**Results for crystals that contain zirconium: Debye temperature, Young's modulus and mean nearest-neighbour distance**

For 16 crystals that contain zirconium, the table lists Debye temperature, Young's modulus and mean nearest-neighbour distance. These are calculated values, obtained with PET-OMat-S+D3(BJ) in UPET 0.3.1.

```
crystal          structure  elastic Debye temperature (K)  Young's modulus (GPa)  mean nearest-neighbour distance (Å)
Cs4ZrHfIBr11            Cm                         109.96                  14.18                                2.907
Cs4ZrHfBr12           R-3m                         114.89                  15.40                                2.900
Zr3Ge3N8                R3                         435.86                 124.56                                1.899
ZrTi2VO8                Cm                         494.31                 128.69                                1.876
ZrSO                 P2_13                         434.52                 139.68                                2.254
ZrPtGe        half-Heusler                         305.15                 164.84                                2.661
ZrPtSi        half-Heusler                         333.11                 173.01                                2.627
ZrTiCo2Bi2           P-4m2                         326.56                 174.95                                2.617
Zr2TiZn3N6            P31m                         492.92                 180.79                                2.012
Li2ZrWO6                R3                         540.25                 191.81                                1.959
ZrTiCo2Sb2           P-4m2                         410.36                 207.79                                2.558
Zr3HfSi4S4            I4mm                         540.89                 243.92                                2.583
ZrHfSi2S2             Imma                         509.58                 244.67                                2.577
ZrHf3Si4S4            I4mm                         484.40                 247.69                                2.575
Li2ZrSO6                R3                         776.57                 251.65                                1.774
MgZrN2                R-3m                         730.84                 318.05                                2.229
```

There is a general tendency for the Debye temperature to be higher where the Young's modulus is higher. Take ZrTiCo2Sb2 and ZrTi2VO8, which do not fit: the Young's modulus of ZrTiCo2Sb2 is higher (207.79 GPa, against 128.69 GPa for ZrTi2VO8), whilst its Debye temperature is lower (410.36 K, against 494.31 K). The Young's modulus hardly differs between ZrHf3Si4S4 (247.69 GPa) and Li2ZrSO6 (251.65 GPa), whereas the Debye temperature does: 484.40 K for ZrHf3Si4S4, 776.57 K for Li2ZrSO6.